Summary: change in volume per atom and distance to the site's neighbours of point defects in crystals that contain zirconium

I calculated the change in volume per atom and distance to the site's neighbours of 9 point defects in crystals that contain zirconium with SevenNet-l3i5, using SevenNet 0.13.0, and the values are collected below.

\begin{tabular}{lrrrr}
\hline
crystal & crystal structure & defect & change in volume (\%) & mean distance to neighbours (Å) \\
\hline
ZrHf2C3 & P-3m1 & Ta-doped, cell of 24 atoms & -1.476 & 2.28 \\
Sr2ZrHfO6 & I4/m & N-doped, cell of 40 atoms & 0.586 & 2.09 \\
Sr2ZrTiO6 & I4/m & N-doped, cell of 30 atoms & 0.649 & 2.02 \\
ZrSiC2 & P6\_3mc & Ga-doped, cell of 32 atoms & 0.841 & 2.13 \\
ZrHf5N6 & P2/m & 16.7\% C & 1.282 & 2.27 \\
ZrMoN2 & P-6 & 16.7\% Pb & 2.026 & 2.64 \\
ZrN & rock salt & S-doped, cell of 32 atoms & 2.453 & 2.46 \\
Zr2HfTi2N5 & R3m & 6.67\% S & 2.789 & 2.42 \\
ZrO2 & Pca2\_1 & Ca-doped, cell of 24 atoms & 2.970 & 2.40 \\
\hline
\end{tabular}

The distance to the site's neighbours and the change in volume per atom tend to go together: a larger distance to the site's neighbours mostly comes with a larger change in volume per atom. One exception is ZrMoN2 with 16.7% Pb: its distance to the site's neighbours is larger than that of Ca-doped ZrO2 (2.64 Å against 2.40 Å), yet its change in volume per atom is smaller (2.026 % against 2.970 %). Ta-doped ZrHf2C3 and ZrHf5N6 with 16.7% C have nearly the same distance to the site's neighbours (2.28 Å and 2.27 Å) but clearly different changes in volume per atom (-1.476 % and 1.282 %).